## Electron affinity, ionisation energy and band gap of films that contain oxygen

Below are electron affinity, ionisation energy and band gap for 10 films that contain oxygen. They come from calculations with r2SCAN+D3(BJ), carried out in the unnamed code. Before these calculations, all structures were relaxed with r2SCAN.

```
crystal,crystal structure,film,electron affinity (eV),ionisation energy (eV),band gap (eV)
Nb2Cu3O8(001),P-1,5.8 Å,6.1,6.61,0.502
Zn2CuAs2O8(001),P-1,18.8 Å,6.1,7.63,1.579
CdSnO3(11-20),R-3,8.2 Å,5.4,7.07,1.706
Ga2O3(001),C2/m,11.3 Å,5.3,7.07,1.775
Sr2HfSiO6(110),Fm-3m,5.5 Å,2.8,4.86,2.020
NbAlO4(010),Pbcn,11.3 Å,3.9,7.10,3.180
La3LuO6(010),Cm,3.8 Å,1.1,4.33,3.203
KSbO3(10-11),R-3,18.2 Å,1.8,5.02,3.206
LuGaO3(11-20),R3c,5.4 Å,3.4,6.59,3.235
ZrTiO4(110),C2/m,3.7 Å,3.4,7.67,4.257
```

On the whole, the band gap falls as the electron affinity rises: where the electron affinity is larger, the band gap is mostly smaller. For ZrTiO4(110) and La3LuO6(010) the order is different: ZrTiO4(110) has the larger electron affinity (3.4 eV versus 1.1 eV), while its band gap (4.257 eV) is larger than that of La3LuO6(010) (3.203 eV).